Films with (111) faces: work function and density of states near the Fermi level

This table holds calculated work function and density of states near the Fermi level for 6 films with (111) faces. The method is optB88-vdW, the program VASP 6.6.1. All structures had first been relaxed, using PBEsol.

```
crystal         crystal structure                    film  work function (eV)  DOS within 0.2 eV of the Fermi level (states/eV per atom)
NiSi2(111)               fluorite                  18.7 Å                 4.7                                                       0.31
CoSi2(111)               fluorite                  15.3 Å                 5.3                                                       0.46
Fe2Ni3Pt3(111)                  –  8 Å, Pt at the surface                 5.6                                                       0.86
Ru(111)                       fcc                   6.5 Å                 5.3                                                       0.96
Nb(111)                       bcc                   6.6 Å                 3.9                                                       1.00
NiW3(111)              Cu3Au type                   6.7 Å                 5.2                                                       1.21
```

In this table, density of states near the Fermi level and work function show no clear relation. The largest work function in the table belongs to Fe2Ni3Pt3(111), 5.6 eV, the smallest to Nb(111), 3.9 eV.